**Crystals that contain calcium: band gaps**

For 12 crystals that contain calcium, the table gives the band gaps as calculated with PBE in GPAW 26.7.0 with local orbitals. We take the structures from an earlier relaxation with PBEsol. The mean atomic mass is not a calculated result. It follows from the formula.

| crystal | structure | mean atomic mass (u) | band gap (eV) |
|---|---|---|---|
| CaMgC2O6 | R-3 | 18.4 | 5.070 |
| Ba2CaWO6 | I4/m | 59.5 | 2.827 |
| CaZn2As2 | P-3m1 | 64.1 | 0.529 |
| CaCdC2O6 | R-3 | 27.3 | 3.613 |
| CaCd2As2 | P-3m1 | 82.9 | 0.372 |
| Ba2CaWSe6 | I4/m | 97.2 | 0.000 |
| CaCO3 | R-3c | 20.0 | 5.082 |
| CaSe3C | R-3c | 57.8 | 1.084 |
| CaFe2As2 | I4/mmm | 60.3 | 0.000 |
| Ba2CaWS6 | I4/m | 69.1 | 0.284 |
| SrCaTi2O6 | Pmm2 | 31.9 | 1.934 |
| CaMgZnO3 | P3m1 | 29.6 | 1.904 |

In most cases, a higher mean atomic mass goes together with a smaller band gap. The tendency does not hold for CaCd2As2 and CaFe2As2. With 82.9 u against 60.3 u, CaCd2As2 has the higher mean atomic mass, yet its band gap (0.372 eV) is larger than that of CaFe2As2 (0.000 eV). Each step down the group in Ba2CaWO6 2.827 eV, Ba2CaWS6 0.284 eV, Ba2CaWSe6 0.000 eV brings a drop in the band gap.